### Bulk modulus, transverse speed of sound and density for a set of crystals that contain antimony

Below are calculated values of the bulk modulus, transverse speed of sound and density for 10 crystals that contain antimony. The method is PET-OMat-S, and the program is UPET.

| crystal | structure | bulk modulus (GPa) | transverse speed of sound (km/s) | density (g/cm³) |
|---|---|---|---|---|
| Ag2AuSb | P3m1 | 80 | 0.711 | 10.906 |
| Li3SbSe3 | R-3 | 24 | 2.114 | 3.844 |
| Al3Sb2As | Cc | 54 | 2.824 | 3.976 |
| InCuAuSb | P3m1 | 79 | 1.516 | 9.715 |
| Al4SbAsP2 | Amm2 | 67 | 3.397 | 3.215 |
| Ga2InSbN2 | Imm2 | 77 | 2.466 | 6.295 |
| Ca3Ag3SbP2 | P-6 | 58 | 2.491 | 5.273 |
| AlGaInSb3 | Pmm2 | 42 | 2.150 | 4.962 |
| Al4Ga2Sb3As3 | Pm | 54 | 2.720 | 4.320 |
| LiMgSb | P6_3mc | 30 | 2.184 | 3.438 |

The bulk modulus and the density tend to rise together. Where the bulk modulus is higher, the density is mostly higher too. Al4SbAsP2 does not fit the pattern when set beside AlGaInSb3. Its bulk modulus is higher (67 GPa against 42 GPa). Its density is lower (3.215 g/cm³ against 4.962 g/cm³).